Density, minimum optical phonon frequency and bulk modulus across crystals that contain arsenic

Let's start with the table. It has 6 crystals that contain arsenic, and the density, minimum optical phonon frequency and bulk modulus for each come from calculations with PBE in GPAW 26.7.0.

```
crystal,structure,density (g/cm³),min. optical phonon at Γ (cm⁻¹),bulk modulus (GPa)
InBSbAs,P3m1,5.7,44,62.6
Ga3SbAs2,I-4m2,5.1,57,55.8
ZnSnAs2,P3m1,5.3,41,50.0
AlInBAs3,P3m1,4.7,46,67.1
Al4SbAs3,P-43m,3.8,83,61.9
GaIn2Sb2As,P3m1,5.4,32,43.5
```

For density, the two ends are InBSbAs at 5.7 g/cm³ and Al4SbAs3 at 3.8 g/cm³. There's a tendency here in the other direction. Where the density is higher, the minimum optical phonon frequency is usually lower. If you compare InBSbAs with ZnSnAs2, it goes against the trend. InBSbAs has the higher density (5.7 g/cm³ against 5.3 g/cm³), and still its minimum optical phonon frequency (44 cm⁻¹) is higher than that of ZnSnAs2 (41 cm⁻¹).